Density of states near the Fermi level, lattice parameter a and minimum optical phonon frequency of crystals of the Cu3Au type that contain platinum, as calculated

What you see in the table are the density of states near the Fermi level, lattice parameter a and minimum optical phonon frequency of 6 crystals of the Cu3Au type that contain platinum, calculated with r2SCAN using VASP.

```
crystal	DOS within 0.2 eV of the Fermi level (states/eV per atom)	a (Å)	min. optical phonon at Γ (cm⁻¹)
TiPt3	0.3	3.924	101
ThPt3	0.5	4.219	92
YPt3	0.7	4.099	118
HgPt3	1.0	4.040	96
Ni3Pt	1.2	3.624	155
Pt3Rh	1.7	3.910	127
```

In general, a higher minimum optical phonon frequency comes with a smaller lattice parameter a in this table, with some exceptions. Not every pair fits. For YPt3 the minimum optical phonon frequency is 118 cm⁻¹ and for TiPt3 it is 101 cm⁻¹, so YPt3 is ahead there. Its lattice parameter a, however, is larger: 4.099 Å for YPt3, 3.924 Å for TiPt3. The minimum optical phonon frequency spans from 92 cm⁻¹ for ThPt3 up to 155 cm⁻¹ for Ni3Pt.